I ran PBE+U calculations in VASP for 15 crystals that contain potassium, and the table gives their maximum atomic spin moment and band gap on the k-point mesh. A gap below 0.1 eV counts as zero.

```
crystal     structure  max. spin moment of an atom (μB)  gap on the k-point mesh (eV)
RbK2VF7        P4/mbm                              0.98                          1.96
K4NiCu3F12      Im-3m                              1.80                          0.00
Cs2KNi2F7      I4/mmm                              1.83                          5.61
K2ZnNiF6       P4/mmm                              1.83                          4.14
KVTeO4           P6_3                              1.85                          1.66
K4NiCuF8       P4/mmm                              1.85                          0.00
Rb2KNiO3       P2_1/c                              1.99                          1.80
KCrSiO4          P2_1                              2.87                          1.97
K2MgCrF7         Imma                              2.91                          4.03
K3CoGe2O7        C2/c                              3.02                          1.53
KMnCrO4          Pnma                              3.57                          0.00
Cs4K2Fe2O5   P4_2/mnm                              3.67                          1.71
KTiMnO4        Pmc2_1                              3.89                          1.30
K6FeO4         P6_3mc                              4.13                          0.00
K3GdO3           C2/m                              6.85                          2.04
```

In this table, the band gap on the k-point mesh and the maximum atomic spin moment show no clear relation. The maximum atomic spin moment is largest for K3GdO3 (6.85 μB) and smallest for RbK2VF7 (0.98 μB).